Maximum shift of a host atom, outward shift of the neighbours and defect formation energy for a set of point defects in crystals that contain lead

In MACE 0.3.16, we ran MACE-MPA-0+D3(BJ) calculations on 8 point defects in crystals that contain lead. The table holds the resulting maximum shift of a host atom, outward shift of the neighbours and defect formation energy.

```
crystal,crystal structure,defect,max. shift of a host atom (Å),mean outward shift of neighbours (Å),defect formation energy (eV)
La2SnPbO6,R-3,"La vacancy, cell of 29 atoms",0.63,0.4,8.75
ZrTi2Pb3O9,P4mm,"O vacancy (site 2 of 6), cell of 29 atoms",0.19,0.2,4.85
ScNbPb2O6,Amm2,"O vacancy (next to 2 Sc), cell of 29 atoms",0.45,0.2,4.61
TaAlPb2O6,Pmm2,"O vacancy (site 4 of 5), cell of 39 atoms",0.11,0.1,5.47
SnPbO3,Cmcm,"O vacancy (site 2 of 2), cell of 29 atoms",0.29,0.1,3.83
PbTiO3,P4mm,"Ti-on-Pb antisite, cell of 30 atoms",0.16,-0.1,-1.71
Cs2PbO3,Cmcm,"O vacancy (3-fold site), cell of 35 atoms",0.34,-0.2,1.58
Zn3Cd2PbSe6,Cm,"Cd vacancy (site 1 of 2), cell of 35 atoms",0.40,-0.3,1.87
```

- In most cases, the crystals whose outward shift of the neighbours is larger are also those whose defect formation energy is higher.
- The O vacancy in ScNbPb2O6 and the O vacancy in TaAlPb2O6 go against this tendency. The outward shift of the neighbours is 0.2 Å for the O vacancy in ScNbPb2O6 and 0.1 Å for the O vacancy in TaAlPb2O6, so it is larger for the O vacancy in ScNbPb2O6, but the defect formation energy of the O vacancy in ScNbPb2O6 is lower: 4.61 eV compared with 5.47 eV.
- Of all crystals in the table, the La vacancy in La2SnPbO6 has the highest defect formation energy (8.75 eV), and the Ti-on-Pb antisite in PbTiO3 has the lowest defect formation energy (-1.71 eV).

We treat the defects as neutral and take the pure elements as the source and sink for the exchanged atoms.